### The band gaps of crystals of four elements

VASP was used with HSE06 to calculate the band gaps of 16 crystals of four elements. The table gives the results. The structures used here come from an earlier relaxation with PBEsol. Mean atomic mass depends only on the formula. It is not a result of the calculations.

```
crystal            band gap (eV)  mean atomic mass (u)
PbSbClO2 (Cmcm)             2.77                    79
RbAlPBr (Cc)                2.90                    56
Sr2TiPbO6 (Fm-3m)           3.39                    53
Rb2AlAuF6 (Fm-3m)           3.29                    51
Y2InCu3O6 (C2/m)            3.26                    48
Ca2ZrPbO6 (Fm-3m)           4.53                    47
Na2NbBiO6 (R3)              2.55                    44
Al3Ga3AsP5 (P3m1)           1.87                    43
Al2BSbP2 (P3m1)             1.39                    41
Y2AlGaN4 (Imma)             1.84                    41
Sr2ZrTiO6 (I4/m)            4.21                    41
LiGa2AgO4 (P3m1)            0.00                    40
HfSi4GeN8 (I-4)             3.86                    34
SrCaTi2O6 (P4mm)            3.31                    32
ScAl2GaN4 (Cm)              4.37                    28
Na3PN2O6 (Imm2)             4.13                    19
```

- No clear trend links the band gap to the mean atomic mass in these crystals.
- Averaged over the 4 crystals that contain gallium, the band gap is 2.02 eV. Averaged over the others, it is 3.30 eV.
- For Ca2ZrPbO6, the band gap is 4.53 eV. No other crystal here reaches that. At the other end stands LiGa2AgO4, with 0.00 eV.

Calculations of this kind do not show whether all these crystals can be made. Some exist only on paper.